# The minimum direct gap, mean nearest-neighbour distance and formation energy of crystals that contain magnesium from calculation

Using the unnamed code, I obtained the minimum direct gap, mean nearest-neighbour distance and formation energy of 11 crystals that contain magnesium at the r2SCAN level. These calculated values are listed in the table. The mean atomic mass follows from the formula and does not depend on the calculations.

```
crystal      structure  minimum direct gap (eV)  mean nearest-neighbour distance (Å)  mean atomic mass (u)  formation energy (eV/atom)
MgSiO3            Pnma                     6.98                               1.8343                 20.08                     -2.8677
MgO              Pm-3n                     3.39                               1.9712                 20.15                     -2.7726
MgTaNbO6       P-42_1m                     2.87                               1.9894                 43.79                     -3.0450
MgHfO3             R3c                     5.93                               2.0335                 50.16                     -3.4382
NaMg2Ta3O10     P4/mmm                     2.69                               2.0349                 48.40                     -2.7084
MgGeAsN           P3m1                     1.61                               2.0490                 46.47                     -0.4386
Mg4Zn3O7          R-3m                     2.67                               2.1117                 28.95                     -2.3537
Mg2InCuS4        I-42m                     1.53                               2.3791                 44.40                     -1.1493
MgZn2Se3          P3m1                     2.11                               2.4696                 65.33                     -1.0393
Mg3SeS2           Imm2                     3.63                               2.4706                 36.00                     -1.5942
Mg4TeSe2S         P3m1                     2.24                               2.5591                 51.85                     -1.3856
```

The formation energy and the minimum direct gap broadly run against each other in this table. A higher formation energy usually comes with a smaller minimum direct gap. An exception is Mg3SeS2: its formation energy of -1.5942 eV/atom is higher than that of MgTaNbO6 (-3.0450 eV/atom), but its minimum direct gap is larger, 3.63 eV compared with 2.87 eV.

Of the crystals in the table, MgSiO3 has the largest minimum direct gap, 6.98 eV, and Mg2InCuS4 has the smallest, 1.53 eV. I find a mean minimum direct gap of 4.09 eV for the 6 crystals that contain oxygen, and of 2.22 eV for the rest.